VASP 6.6.1 calculations with HSE03 supplied the electron affinity, minimum direct gap and ionisation energy of the 8 films that contain aluminium tabulated below. Structural relaxation preceded these calculations and was done with r2SCAN.

```
crystal	crystal structure	film	electron affinity (eV)	minimum direct gap (eV)	ionisation energy (eV)
Sc3AlN4(010)	C2/m	4.6 Å	2.78	1.13	3.909
Sc4AlN5(010)	Immm	4.4 Å	2.26	1.69	3.946
Al2InSb3(010)	Imm2	6.7 Å	4.69	1.01	5.073
AlGaPN(11-20)	P3m1	8.7 Å	3.95	1.35	5.301
AlSiP3(001)	Pnma	6.1 Å	3.77	1.91	5.442
AlGa2B3N6(010)	Cm	4.3 Å	3.87	1.66	5.523
Al2In3As5(11-20)	R3m	4.2 Å	3.45	2.38	5.656
AlP(110)	zinc blende	9.7 Å	4.50	1.84	6.079
```

Al2In3As5(11-20) shows the largest minimum direct gap in the table (2.38 eV), while Al2InSb3(010) shows the smallest (1.01 eV). The minimum direct gap and the ionisation energy mostly rise together in this table. Compared with AlGaPN(11-20), Sc4AlN5(010) has a larger minimum direct gap, 1.69 eV against 1.35 eV. Even so, its ionisation energy of 3.946 eV is lower than that of AlGaPN(11-20), 5.301 eV. Similar minimum direct gap does not imply similar ionisation energy: Sc4AlN5(010) (1.69 eV, 3.946 eV) and AlGa2B3N6(010) (1.66 eV, 5.523 eV) show this.